**Results for crystals that contain arsenic: density and mean nearest-neighbour distance**

With VASP, the density and mean nearest-neighbour distance were computed at the SOGGA level for 14 crystals that contain arsenic, which are collected in the following table. The mean atomic mass is not a calculated result but follows directly from the chemical formula.

```
crystal         structure  density (g/cm³)  mean atomic mass (u)  mean nearest-neighbour distance (Å)
InAs            rock salt              7.1                  94.9                               2.8122
In2AsP             P4/mmm              6.6                  83.9                               2.7660
Ga3AsN2            Cmc2_1              6.1                  52.0                               2.0412
Ga4BiAs3            P-43m              6.0                  89.1                               2.4965
In3AgSbAsSe2           Pm              5.8                 100.9                               2.6309
In3AgSbAsSe2         Pmm2              5.8                 100.9                               2.6391
InAs          zinc blende              5.6                  94.9                               2.6280
Ga6As5N              P31m              5.6                  67.2                               2.2303
Ga4SbAs3            P-43m              5.4                  78.2                               2.4790
GaAs             wurtzite              5.4                  72.3                               2.4400
AlGa2AsN2            P3m1              5.3                  44.9                               2.0075
CdGeAsP        I2_12_12_1              5.2                  72.7                               2.4121
ScAs            rock salt              5.1                  59.9                               2.7000
Sc6AsN5              P31m              3.7                  34.6                               2.1224
```

A tendency is seen for the mean nearest-neighbour distance to be larger where the mean atomic mass is higher. One deviation is found for Ga4BiAs3 and ScAs. The mean atomic mass is 89.1 u for Ga4BiAs3 and 59.9 u for ScAs, while the mean nearest-neighbour distance is 2.4965 Å and 2.7000 Å, so the mean nearest-neighbour distance of Ga4BiAs3 is smaller despite its higher mean atomic mass. Among the listed crystals, the mean nearest-neighbour distance of InAs (rock salt) is largest and that of AlGa2AsN2 is smallest, with 2.8122 Å and 2.0075 Å respectively.